Computed volume per atom and density, crystals of the WC type

Given: the volume per atom and density of 7 crystals of the WC type, as calculated with LDA in ABINIT. The mean atomic mass is not a calculated result. It follows from the formula. LDA usually gives volumes slightly smaller than measured, and so densities slightly too high.

```
crystal  volume per atom (Å³)  mean atomic mass (u)  density (g/cm³)
IrRu                    13.48                146.64            18.07
PtMo                    14.72                145.52            16.41
WC                      10.11                 97.93            16.08
TaN                     10.36                 97.48            15.62
TiAu                    16.02                122.42            12.69
TiO                      9.16                 31.93             5.79
TiAl                    15.72                 37.42             3.95
```

Where the mean atomic mass is higher, the density tends to be higher as well. Compare TiAu and WC: TiAu has the higher mean atomic mass (122.42 u, 97.93 u), but the lower density (12.69 g/cm³, 16.08 g/cm³). Compare the volumes per atom: 16.02 Å³ for TiAu, 10.11 Å³ for WC. The extra room taken by each atom explains why TiAu is less dense despite its heavier atoms. The 3 crystals that contain titanium have a mean density of 7.48 g/cm³, the others one of 16.54 g/cm³.